For 9 crystals that contain hydrogen, the minimum direct gap and volume per atom were computed with PBEsol in Quantum ESPRESSO, and the results appear in the table.

```
crystal     structure  minimum direct gap (eV)  volume per atom (Å³)
LiHO              R3m                    4.708                 7.535
Li2PtH6         Fm-3m                    4.289                 7.968
NaLi2H3         P-3m1                    3.636                 9.817
LiP2HO6           R32                    3.426                 6.752
LiV2HO6            R3                    2.236                 9.325
SnH5CN2Cl3       Amm2                    1.505                15.800
BaSrFeH6        F-43m                    1.216                12.072
NaZnHI2          Pmmm                    1.086                23.711
BaTiTe2H2        Pmm2                    0.241                19.285
```

- No crystal in the table exceeded the volume per atom of NaZnHI2, which came to 23.711 Å³, and none fell below the 6.752 Å³ of LiP2HO6.
- The minimum direct gap and the volume per atom tended to move in opposite directions in this table.
- One exception was Li2PtH6 compared with LiP2HO6. Its minimum direct gap was larger, at 4.289 eV versus 3.426 eV, but its volume per atom, at 7.968 Å³, was larger than the 6.752 Å³ of LiP2HO6.

These results did not reveal which crystals could be made in practice. Some of them existed only on paper.